## Calculated values of band gap, volume per atom and formation energy for crystals of four elements

For 12 crystals of four elements, the band gap, volume per atom and formation energy were calculated with LAK using VASP 6.6.1, and the results are given in the table.

| crystal | structure | band gap (eV) | volume per atom (Å³) | formation energy (eV/atom) |
|---|---|---|---|---|
| La2AlBiO6 | P4/mmm | 0.0 | 14.53 | -2.62 |
| NiRuSiGe | P4mm | 0.0 | 12.87 | -0.17 |
| Ca2LaGeP | P4mm | 0.2 | 33.79 | -0.56 |
| NaLiSO | P3m1 | 0.5 | 16.27 | -1.21 |
| GaIn4BN6 | P3 | 0.8 | 13.30 | -0.21 |
| Sr2YFeO6 | Fm-3m | 1.0 | 13.34 | -2.75 |
| Zn3CdSeS3 | Amm2 | 1.9 | 22.64 | -0.98 |
| Ba2TiSnO6 | Pmm2 | 2.8 | 13.92 | -3.00 |
| HfTiPb2O6 | P4mm | 3.0 | 13.85 | -2.81 |
| NaLaHf2O6 | P4/mmm | 4.3 | 13.78 | -3.63 |
| Ba2TaGaO6 | Fm-3m | 4.6 | 13.50 | -3.08 |
| CsSrBrCl2 | P4mm | 5.2 | 38.73 | -2.59 |

A clear correlation between band gap and volume per atom is not found in the present data. The volume per atom is largest for CsSrBrCl2 (38.73 Å³) and smallest for NiRuSiGe (12.87 Å³).

Calculations of this kind do not show whether all of these crystals can be made, and some of them exist only on paper.